This table holds calculated density and mean nearest-neighbour distance for 8 crystals of space group P6_3/mmc that contain magnesium. The calculations used r2SCAN+SOC and were run in the unnamed code. The mean atomic mass column is derived from the formulas, not from the calculations.

| crystal | density (g/cm³) | mean nearest-neighbour distance (Å) | mean atomic mass (u) |
|---|---|---|---|
| MgWN2 | 10.132 | 2.13 | 59 |
| Mg2PtSn | 7.746 | 2.71 | 91 |
| MgAu3 | 14.912 | 2.86 | 154 |
| MgAg3 | 8.285 | 2.91 | 87 |
| Na2MgHg | 4.321 | 3.02 | 68 |
| Li3Mg | 0.912 | 3.06 | 11 |
| MgCd3 | 7.147 | 3.09 | 90 |
| MgSn3 | 6.211 | 3.24 | 95 |

At the top of the mean nearest-neighbour distance range is MgSn3 with 3.24 Å, and at the bottom is MgWN2 with 2.13 Å. The mean nearest-neighbour distance and the density tend to move in opposite directions in this set. Against this trend, MgCd3 has a density of 7.147 g/cm³, which is higher than the 4.321 g/cm³ of Na2MgHg, although its mean nearest-neighbour distance of 3.09 Å is larger than the 3.02 Å of Na2MgHg. The mean nearest-neighbour distance hardly differs between Li3Mg (3.06 Å) and MgCd3 (3.09 Å), while the density does: 0.912 g/cm³ against 7.147 g/cm³.